## Band gap and electron affinity in a set of films that contain arsenic

The table below lists band gap and electron affinity for 9 films that contain arsenic, all calculated with PBE in GPAW 26.7.0. For the structures themselves, a prior relaxation with PBEsol was used.

```
crystal            crystal structure                     film  band gap (eV)  electron affinity (eV)
KMgAs(11-20)                  P6_3mc                    8.9 Å           0.57                     1.9
Al2In3As2P3(010)                  Cm                    4.1 Å           1.88                     3.5
In2AsP(11-20)                   P3m1                    8.4 Å           1.32                     3.9
In5Sb2As3(110)                     –  11 Å, Sb at the surface           0.44                     4.0
Ga3Sb2As(100)                  I-4m2                    8.5 Å           0.48                     4.1
Ga2InSb2As(11-20)               P3m1                    6.5 Å           0.18                     4.4
CdSiAs2(11-20)                   R3m                    8.2 Å           0.33                     4.5
Ga3AsP2(100)                   I-4m2                    5.8 Å           0.26                     4.9
AlAs(110)                zinc blende                    6.0 Å           0.26                     5.0
```

For KMgAs(11-20) the electron affinity is 1.9 eV, the smallest in the set, whereas AlAs(110) reaches 5.0 eV, the largest. There is a tendency for electron affinity and band gap to move in opposite directions: where the electron affinity is larger, the band gap is usually smaller. Not every crystal follows the trend. For Ga3AsP2(100) the electron affinity is 4.9 eV, larger than the 4.4 eV of Ga2InSb2As(11-20), and still its band gap (0.26 eV) is larger than that of Ga2InSb2As(11-20) (0.18 eV).